**Outward shift of the neighbours and gap between filled and empty levels of point defects in crystals that contain nitrogen**

Below are the outward shift of the neighbours and gap between filled and empty levels of 9 point defects in crystals that contain nitrogen. Each value comes from a PBEsol calculation carried out in VASP 6.6.1.

| crystal | crystal structure | defect | mean outward shift of neighbours (Å) | gap between filled and empty levels (eV) |
|---|---|---|---|---|
| Al5InN6 | P3m1 | N vacancy (site 3 of 6), cell of 47 atoms | 0.027 | 0.00 |
| Si3Ge2SnN8 | Pm | N vacancy (site 6 of 8), cell of 27 atoms | 0.072 | 0.00 |
| SiGe5N8 | Pm | Si-on-Ge antisite (site 5 of 5), cell of 28 atoms | -0.080 | 2.58 |
| Si2Ge3SnN8 | Imm2 | Sn-on-Si antisite, cell of 28 atoms | 0.173 | 1.97 |
| Al7GaN8 | Pm | N vacancy (site 1 of 8), cell of 31 atoms | -0.024 | 0.00 |
| Si3N4 | P31c | N vacancy (site 2 of 4), cell of 27 atoms | -0.076 | 0.00 |
| ZnSiN2 | R3m | N vacancy (next to 3 Si and 1 Zn), −1.2% biaxial strain in the (0001) plane, cell of 27 atoms | -0.061 | 0.00 |
| Sc2AlInN4 | R-3m | Sc vacancy, cell of 31 atoms | 0.117 | 0.00 |
| Sc5Al2N7 | C2/m | Al-on-Sc antisite (site 3 of 3), cell of 42 atoms | -0.075 | 0.39 |

Of the crystals in the table, the Sn-on-Si antisite in Si2Ge3SnN8 has the largest outward shift of the neighbours, at 0.173 Å, while the Si-on-Ge antisite in SiGe5N8 has the smallest, at -0.080 Å. For these crystals, there is no evident connection between the gap between filled and empty levels and the outward shift of the neighbours.